## Exercise: comparing mean nearest-neighbour distance, density, density of states near the Fermi level and formation energy across crystals that contain cobalt

For this exercise, 12 crystals that contain cobalt were calculated with LDA in VASP, and the table gives their mean nearest-neighbour distance, density, density of states near the Fermi level and formation energy.

```
crystal    structure  mean nearest-neighbour distance (Å)  density (g/cm³)  DOS within 0.2 eV of the Fermi level (states/eV per atom)  formation energy (eV/atom)
TiIn2CoO6      P-6m2                                1.944              6.4                                                       0.37                       -2.11
LaCo3B         Pm-3m                                2.135              8.8                                                       0.73                       -0.24
Co2IrSi6       P-3m1                                2.282              6.7                                                       0.33                       -0.58
ZnInCo4        P-6m2                                2.348              9.6                                                       1.64                        0.24
FeCo            P2/c                                2.377              9.1                                                       1.34                        0.07
Co2Ni      CdI2 type                                2.400              9.7                                                       0.98                        0.00
Fe3CoNiPd       P4mm                                2.422              9.5                                                       1.10                        0.12
FeCoIrSi       F-43m                                2.474             11.9                                                       1.33                       -0.29
ScZrInCo2       Cmmm                                2.540              7.7                                                       0.98                       -0.42
TaCo2W2       I4/mmm                                2.541             16.3                                                       1.06                        0.04
CoRu5          P-6m2                                2.556             12.3                                                       0.93                        0.05
CoAuSn2        P-3m1                                2.584             11.1                                                       0.54                       -0.23
```

If we order the crystals by density, the mean nearest-neighbour distance mostly increases along the list as well. Check ZnInCo4 and ScZrInCo2 for yourself. ZnInCo4 has the higher density (9.6 g/cm³, against 7.7 g/cm³ for ScZrInCo2), yet its mean nearest-neighbour distance (2.348 Å) is smaller than that of ScZrInCo2 (2.540 Å). Comparing TaCo2W2 with CoAuSn2 gives a further exception. With a density of 16.3 g/cm³, TaCo2W2 lies above CoAuSn2 at 11.1 g/cm³, so TaCo2W2 has the higher density. Even so, its mean nearest-neighbour distance of 2.541 Å is smaller than the 2.584 Å found for CoAuSn2. Looking down the mean nearest-neighbour distance column, the largest value belongs to CoAuSn2 (2.584 Å) and the smallest to TiIn2CoO6 (1.944 Å).